# Results for crystals that contain gallium: volume per atom and maximum zone-centre phonon frequency without LO shift

For each of 12 crystals that contain gallium, the table gives the volume per atom and maximum zone-centre phonon frequency without LO shift as calculated with r2SCAN in the unnamed plane-wave code.

```
crystal     structure  volume per atom (Å³)  max. phonon at Γ, no LO shift (cm⁻¹)
NbGaO4           C2/m                  12.4                                919.23
Al5GaN6          P3m1                  10.6                                878.28
Al7GaP8            Pm                  20.5                                439.13
AlGaIn2Se4      I-42m                  26.1                                374.47
ZnAlGaSe4         I-4                  24.2                                367.16
GaCuS2          I-42d                  18.6                                360.81
GaInS3            R3c                  20.2                                355.40
Al3GaSb4          R3m                  29.3                                329.31
AlGa2Sb3         P3m1                  29.0                                328.64
GaIn3As4          R3m                  27.1                                252.85
Ga4BiSbAs2       Pmm2                  26.4                                239.58
Ca2GaAgTe4      I-42m                  37.3                                207.89
```

The maximum zone-centre phonon frequency without LO shift and the volume per atom tend to move in opposite directions in this set. Against this trend, AlGaIn2Se4 has a volume per atom of 26.1 Å³, which is larger than the 20.2 Å³ of GaInS3, although its maximum zone-centre phonon frequency without LO shift of 374.47 cm⁻¹ is higher than the 355.40 cm⁻¹ of GaInS3.